# Table of birefringence, effective electron mass and band gap for crystals that contain indium

For 6 crystals that contain indium, the table gives the birefringence, effective electron mass and band gap as calculated with PBEsol in VASP 6.6.1.

```
crystal               birefringence, extraordinary less ordinary index  electron mass (mₑ)  band gap (eV)
Ga3InN4 (P-43m)                                                 0.0000                 0.1          0.983
ScGaIn2O6 (P-6m2)                                              -0.0023                 0.2          1.832
CsKInAgCl6 (F-43m)                                              0.0000                 0.3          0.769
Al3InO6 (R3)                                                   -0.0287                 0.4          3.678
ScInO3 (R3c)                                                   -0.0690                 0.4          2.816
Na2InH4ClO4 (P4/nmm)                                           -0.0270                 0.5          3.349
```

A larger band gap is, for the most part, accompanied by a larger effective electron mass. Ga3InN4 and CsKInAgCl6 go against this tendency: Ga3InN4 has the larger band gap of the two (0.983 eV against 0.769 eV), yet its effective electron mass, 0.1 mₑ, is smaller than that of CsKInAgCl6, 0.3 mₑ. The effective electron mass ranges from 0.1 mₑ for Ga3InN4 to 0.5 mₑ for Na2InH4ClO4. Whether every one of these crystals can actually be made is not settled by such calculations. Some are known only on paper.